**Table of work function, density of states near the Fermi level and surface energy for films with (100) faces**

The table lists work function, density of states near the Fermi level and surface energy for 10 films with (100) faces, calculated with PBE in Quantum ESPRESSO.

```
crystal	crystal structure	film	work function (eV)	DOS within 0.2 eV of the Fermi level (states/eV per atom)	surface energy (J/m²)
Pd2SiGe(100)	Pmma	4.9 Å	4.7	0.206	0.64
Ag3Pd(100)	Pnnm	7.5 Å	4.6	0.349	0.91
PdPtSi2(100)	Pmn2_1	7.1 Å	4.8	0.391	1.38
ZrTiSi2Ge2(100)	C2	4.4 Å	4.5	0.570	1.26
TaWN2(100)	Imm2	5.8 Å	4.5	0.640	2.33
NiSi(100)	Pnma	5.2 Å	4.9	0.719	2.07
ZrGa3(100)	I4/mmm	3.9 Å	3.9	0.732	1.39
NbNi3(100)	Pmmn	4.3 Å	4.8	0.861	2.13
Ti4CN(100)	Cmmm	10.6 Å	3.6	0.892	2.59
TiW2(100)	C2/m	7.8 Å	3.7	1.170	2.91
```

With 2.91 J/m², TiW2(100) tops the table in surface energy. At the bottom is Pd2SiGe(100), with 0.64 J/m². Where the surface energy is higher, the density of states near the Fermi level is usually higher too.

Compared with ZrGa3(100), TaWN2(100) has a higher surface energy (2.33 J/m², 1.39 J/m²) and still a lower density of states near the Fermi level (0.640 states/eV per atom, 0.732 states/eV per atom). The 3 crystals that contain palladium have a mean surface energy of 0.98 J/m², the others one of 2.10 J/m².